Below are the maximum atomic spin moment and gap between filled and empty levels of 7 point defects in crystals that contain nitrogen. These were computed, not measured. We used AM05 as run in Quantum ESPRESSO. A prior relaxation with r2SCAN supplied the crystal structures.

```
crystal,crystal structure,defect,max. spin moment of an atom (μB),gap between filled and empty levels (eV)
NaH2N,Fddd,"H vacancy, cell of 31 atoms",0.23,0.27
NaNO3,R-3c,"Hg-doped, cell of 40 atoms",0.24,0.17
Al2InN3,P3m1,"Cd-doped, cell of 36 atoms",0.28,0.00
SiGeN2O,P2_1,25% As,0.31,0.62
Si3Ge3N8,R3,"C-doped, cell of 28 atoms",0.36,0.57
Si2N2O,Cmc2_1,"Rh-doped, cell of 30 atoms",0.39,0.46
SiGe5N8,Pm,"Ge vacancy (site 3 of 5), cell of 27 atoms",0.62,0.00
```

We looked for a link between maximum atomic spin moment and gap between filled and empty levels. The table showed none that was clear.